**Calculated density of states near the Fermi level and volume per atom of crystals that contain iridium**

In this round I calculated density of states near the Fermi level and volume per atom for 10 crystals that contain iridium using GPAW 26.7.0 with LDA, and I list the values here.

| crystal | structure | DOS within 0.2 eV of the Fermi level (states/eV per atom) | volume per atom (Å³) |
|---|---|---|---|
| Al3Ga3Au2Ir2 | Pm | 0.21 | 16.10 |
| Ga3Au2Ir2Si3 | Pm | 0.24 | 15.87 |
| IrO2 | fluorite | 0.47 | 9.49 |
| Al2CuIr | P-6m2 | 0.54 | 13.47 |
| YIr2 | cubic Laves | 0.57 | 17.11 |
| IrW | Pmma | 0.60 | 14.41 |
| PdIrGe | P4/nmm | 0.67 | 15.03 |
| ZrIr3 | Cu3Au type | 0.67 | 14.85 |
| ZrGaIr4 | F-43m | 0.97 | 15.76 |
| FeIr2Sn | Heusler | 1.46 | 14.56 |

Of the crystals in the table, FeIr2Sn has the highest density of states near the Fermi level (1.46 states/eV per atom) and Al3Ga3Au2Ir2 the lowest density of states near the Fermi level (0.21 states/eV per atom). In this table, the density of states near the Fermi level and the volume per atom show no clear connection. Volumes from LDA are usually slightly smaller than measured ones, which makes the densities slightly too high.